**Computed band gap, lattice parameter b and mean nearest-neighbour distance across crystals of space group Amm2 that contain oxygen**

Listed below are the band gap, lattice parameter b and mean nearest-neighbour distance of 10 crystals of space group Amm2 that contain oxygen. The numbers come from calculations with revTPSS as the method and VASP as the code. No calculation enters the mean atomic mass, which follows from the composition given by each formula.

| crystal | band gap (eV) | b (Å) | mean nearest-neighbour distance (Å) | mean atomic mass (u) |
|---|---|---|---|---|
| BaCaRu2O6 | 0.000 | 5.608 | 2.1088 | 47.6 |
| BaTi2PbO6 | 1.706 | 7.943 | 2.0764 | 53.6 |
| BaCaTi2O6 | 2.055 | 5.586 | 2.0622 | 36.9 |
| KScHf2O6 | 3.549 | 5.680 | 2.0993 | 53.7 |
| TiPbSO2 | 0.826 | 5.650 | 2.1553 | 63.8 |
| MgZn2CdO4 | 0.687 | 7.873 | 1.9998 | 41.4 |
| KScZr2O6 | 3.521 | 5.731 | 2.1075 | 36.2 |
| KHf2TiO6 | 0.455 | 5.668 | 2.0645 | 54.0 |
| BaSn2PbO6 | 1.336 | 8.297 | 2.1874 | 67.8 |
| KTiSn2O6 | 0.000 | 5.893 | 2.0248 | 42.0 |

BaCaRu2O6 and KScZr2O6 have nearly the same mean nearest-neighbour distance, 2.1088 Å and 2.1075 Å, but clearly different band gap: 0.000 eV against 3.521 eV. Between the mean nearest-neighbour distance and the band gap, no consistent trend can be seen here.